**Table of distance to the site's neighbours, density of states near the Fermi level and change in volume per atom for point defects in crystals that contain barium**

We calculated the distance to the site's neighbours, density of states near the Fermi level and change in volume per atom of 10 point defects in crystals that contain barium. The method was LDA, and the program was VASP. The results are in the table.

| crystal | crystal structure | defect | mean distance to neighbours (Å) | DOS within 0.4 eV of the Fermi level (states/eV per atom) | change in volume (%) |
|---|---|---|---|---|---|
| BaMnGe | P4/nmm | 25% Ca | 2.99 | 0.841 | −8.02 |
| BaSi2 | CdI2 type | 25% Sc | 3.01 | 0.336 | −6.66 |
| BaAlSi | P-6m2 | La-doped, cell of 24 atoms | 3.38 | 0.486 | −2.85 |
| Ba2TaFeO6 | P4/mmm | 16.7% H | 1.99 | 0.358 | −1.90 |
| BaYFeCuO5 | P4mm | 20% N | 1.69 | 0.367 | −1.04 |
| BaNbO3 | P6_3/mmc | La-doped, cell of 30 atoms | 2.89 | 0.231 | −0.91 |
| BaZrAg2Sb4 | P4mm | W-doped, cell of 32 atoms | 3.14 | 0.430 | −0.81 |
| BaMg14Ga | Amm2 | Cd-doped, cell of 32 atoms | 3.14 | 0.469 | −0.56 |
| BaSrNb2O6 | P4/mmm | 8.33% F | 2.12 | 0.254 | 1.20 |
| BaLaAuSi3 | Amm2 | Bi-doped, cell of 24 atoms | 2.74 | 0.507 | 3.21 |

Bi-doped BaLaAuSi3 had the largest change in volume per atom in the table, 3.21 %. BaMnGe with 25% Ca had the smallest, −8.02 %. We looked for a link between change in volume per atom and distance to the site's neighbours. The table showed none that was clear.